Computed density and mean nearest-neighbour distance in crystals that contain nickel

Calculations with PET-OMAD-S, performed in UPET, provide the density and mean nearest-neighbour distance of the 17 crystals that contain nickel gathered in the following table. Unlike the other columns, the mean atomic mass is fixed by the formula and needs no calculation.

| crystal | structure | mean atomic mass (u) | density (g/cm³) | mean nearest-neighbour distance (Å) |
|---|---|---|---|---|
| NiCu8Ag6Pt | Pm | 88 | 10.73 | 2.5706 |
| Ta3NiSi4 | Pm | 89 | 10.35 | 2.4142 |
| Ni2AgSn | Heusler | 86 | 10.17 | 2.6325 |
| NiIrSi2 | Pmn2_1 | 77 | 9.71 | 2.3485 |
| NiCuSn | I4/mmm | 80 | 9.27 | 2.5290 |
| CoNiGe2 | Pmn2_1 | 66 | 8.47 | 2.3136 |
| Ni4B3 | C2/c | 38 | 7.68 | 1.9669 |
| FeNiB2 | Pmc2_1 | 34 | 7.36 | 1.9533 |
| La2ZnNiO6 | R-3 | 50 | 7.12 | 2.0058 |
| Co2NiSi3 | P4/mmm | 43 | 6.82 | 2.3861 |
| Sc2NiPd | Heusler | 64 | 6.45 | 2.7723 |
| NiSi | P2_13 | 43 | 6.45 | 2.3439 |
| NiSe | P4_2/mmc | 69 | 6.40 | 2.2903 |
| NiCu2O4 | I4_1/a | 36 | 6.25 | 1.8475 |
| Al2CoNi | P4/mmm | 43 | 6.19 | 2.4567 |
| Co3NiSi8 | Pm-3m | 38 | 5.07 | 2.3000 |
| Al4Ni3 | C2/m | 41 | 4.77 | 2.3898 |

Crystals with a higher mean atomic mass tend to have a larger mean nearest-neighbour distance as well. Not every pair follows this pattern. Although NiSe has a higher mean atomic mass than Al4Ni3, 69 u versus 41 u, its mean nearest-neighbour distance of 2.2903 Å is smaller than that of Al4Ni3, which is 2.3898 Å. A second exception concerns Ta3NiSi4 and Sc2NiPd. Although Ta3NiSi4 has the higher mean atomic mass (89 u against 64 u), its mean nearest-neighbour distance is smaller than that of Sc2NiPd (2.4142 Å against 2.7723 Å). In terms of mean nearest-neighbour distance, the table spans from NiCu2O4, at 1.8475 Å, up to Sc2NiPd, at 2.7723 Å.